The substitution energy and density of states near the Fermi level of 9 antimony-doped crystals that contain carbon were computed at the PBE level with VASP 6.6.1. The table below gives the results.

```
crystal   crystal structure                      defect  substitution energy (eV)  DOS within 0.4 eV of the Fermi level (states/eV per atom)
NbC             zinc blende  Sb-doped, cell of 32 atoms                       3.3                                                      0.479
V2Si3C5                P3m1  Sb-doped, cell of 40 atoms                       3.1                                                      0.394
NbMoCN                 P3m1  Sb-doped, cell of 36 atoms                       5.4                                                      0.348
GeSn2C                P-4m2  Sb-doped, cell of 32 atoms                       0.5                                                      0.221
Si5Ge3C2                R3m  Sb-doped, cell of 30 atoms                       1.4                                                      0.183
Si2GeC                   Cm  Sb-doped, cell of 32 atoms                       1.6                                                      0.161
Si3Ge3C2                R3m  Sb-doped, cell of 32 atoms                       1.0                                                      0.146
Si4Ge3C                Amm2  Sb-doped, cell of 32 atoms                      -0.4                                                      0.144
Si6Ge5C                P3m1  Sb-doped, cell of 36 atoms                       1.0                                                      0.110
```

The density of states near the Fermi level was highest for Sb-doped NbC, with 0.479 states/eV per atom, and lowest for Sb-doped Si6Ge5C, with 0.110 states/eV per atom. The substitution energy mostly rose with the density of states near the Fermi level across the table.

Sb-doped GeSn2C (density of states near the Fermi level 0.221 states/eV per atom, substitution energy 0.5 eV) and Sb-doped Si2GeC (density of states near the Fermi level 0.161 states/eV per atom, substitution energy 1.6 eV) did not fit: the crystal with the higher density of states near the Fermi level had the lower substitution energy. The mean density of states near the Fermi level was 0.161 states/eV per atom for the 6 crystals that contain germanium and 0.407 states/eV per atom for all other entries. Defect energies were given for neutral defects, with atoms exchanged against the pure elements.